Calculated data: mean nearest-neighbour distance and ionisation energy of 14 films that contain barium. Method: PBEsol. Program: GPAW.

| crystal | crystal structure | film | mean nearest-neighbour distance (Å) | ionisation energy (eV) |
|---|---|---|---|---|
| BaSrZnAs2(11-20) | P3m1 | 8.7 Å | 2.7433 | 3.7 |
| BaSeS(010) | Cc | 7.2 Å | 2.5567 | 3.7 |
| BaCdPF(100) | P4/nmm | 4.3 Å | 2.5294 | 3.8 |
| BaS2(001) | Cmcm | 15.0 Å | 2.4583 | 3.8 |
| BaS(110) | rock salt | 9.1 Å | 3.0100 | 3.9 |
| BaSrSn2S4(010) | – | 12 Å, Sr at the surface | 2.6676 | 4.1 |
| BaNa2S2(11-20) | P-3m1 | 6.8 Å | 2.8077 | 4.2 |
| BaSeS3(001) | P2_1/m | 6.8 Å | 2.3928 | 5.0 |
| BaSeO3(100) | P2_1/m | 8.9 Å | 1.9047 | 5.0 |
| BaIF(100) | P4/nmm | 13.8 Å | 2.9046 | 5.2 |
| BaTiAg2Se4(001) | I222 | 8.4 Å | 2.5488 | 5.5 |
| BaMoS4(001) | I4_1/a | 16.2 Å | 2.3456 | 5.7 |
| BaI2(001) | Pnma | 5.3 Å | 3.4247 | 6.8 |
| BaClF(100) | P4/nmm | 4.3 Å | 2.6946 | 7.3 |

For mean nearest-neighbour distance, the top value is 3.4247 Å, for BaI2(001). The bottom value is 1.9047 Å, for BaSeO3(100). In this table, ionisation energy and mean nearest-neighbour distance show no clear relation.